The table below holds the change in volume per atom and substitution energy of 9 iodine-doped crystals. All values were calculated with r2SCAN+rVV10 in VASP.

```
crystal      crystal structure                     defect  change in volume (%)  substitution energy (eV)
Mo4Te7Se                  P3m1  I-doped, cell of 36 atoms                  0.02                     0.825
TaWSe2S2                  P3m1  I-doped, cell of 24 atoms                  0.06                     1.317
WTe2                  P6_3/mmc  I-doped, cell of 24 atoms                  0.10                     1.051
Sc4GeTe7                 P-3m1  I-doped, cell of 36 atoms                  0.40                     0.770
Ge8Se7S                     Pm  I-doped, cell of 32 atoms                  0.63                     1.067
NbW3Se8                  P-6m2  I-doped, cell of 36 atoms                  0.80                     1.709
SnSb2Te4                  R-3m  I-doped, cell of 28 atoms                  1.22                     0.166
Ge2Sb4Te7Se                 Pm  I-doped, cell of 28 atoms                  1.23                     0.152
GeS                       Pnma  I-doped, cell of 32 atoms                  2.24                     1.524
```

In this table, the change in volume per atom and the substitution energy show no clear connection.